## Calculated mean nearest-neighbour distance and density of crystals that contain lithium

Here we give the mean nearest-neighbour distance and density of 9 crystals that contain lithium. The values come from PET-OMat-S calculations in UPET. The calculations do not give the mean atomic mass. We obtain it from the formula. These calculations do not show whether all of these crystals can be made. Some of them exist only on paper.

| crystal | structure | mean nearest-neighbour distance (Å) | density (g/cm³) | mean atomic mass (u) |
|---|---|---|---|---|
| Li2CdPd | Heusler | 2.7152 | 6.3 | 58.2 |
| LiTi2 | I4/mmm | 2.7698 | 3.1 | 34.2 |
| LiIn2Ag | P4/mmm | 3.0632 | 7.0 | 86.1 |
| NaLiI6O16 | P-4 | 1.8911 | 4.4 | 43.6 |
| Li2Fe2SbP | P4mm | 2.4308 | 5.0 | 46.4 |
| Li2CrGeS6 | R3 | 2.2813 | 3.0 | 33.1 |
| LiMnBe3Au3 | R3 | 2.4685 | 10.5 | 85.0 |
| Li2In5Ag | I4/mmm | 3.1316 | 6.5 | 87.0 |
| NaLiNb2Se6 | Amm2 | 2.4927 | 3.2 | 69.0 |

- The density is highest for LiMnBe3Au3 (10.5 g/cm³) and lowest for Li2CrGeS6 (3.0 g/cm³).
- The density and the mean atomic mass tend to rise together. A higher density usually comes with a higher mean atomic mass.
- Among the departures from this tendency is Li2Fe2SbP. Its density of 5.0 g/cm³ exceeds the 3.2 g/cm³ of NaLiNb2Se6, whereas its mean atomic mass (46.4 u) is lower than the 69.0 u found for NaLiNb2Se6.
- Density equals mean atomic mass divided by volume per atom. For NaLiNb2Se6 the mean atomic mass is larger than for Li2Fe2SbP. But the volume per atom is larger too, 35.55 Å³ against 15.47 Å³. The volume wins, and NaLiNb2Se6 is less dense.
- The same happens with LiMnBe3Au3 and Li2In5Ag. Here LiMnBe3Au3 has the higher density (10.5 g/cm³, while Li2In5Ag has 6.5 g/cm³). Still, LiMnBe3Au3 has the lower mean atomic mass: 85.0 u against 87.0 u.
- The atoms of Li2In5Ag are heavier, yet Li2In5Ag is less dense than LiMnBe3Au3. The reason is that they take up more room. The volume per atom is 22.07 Å³ for Li2In5Ag and 13.42 Å³ for LiMnBe3Au3. Density is mean atomic mass divided by volume per atom, so the larger volume outweighs the higher mass.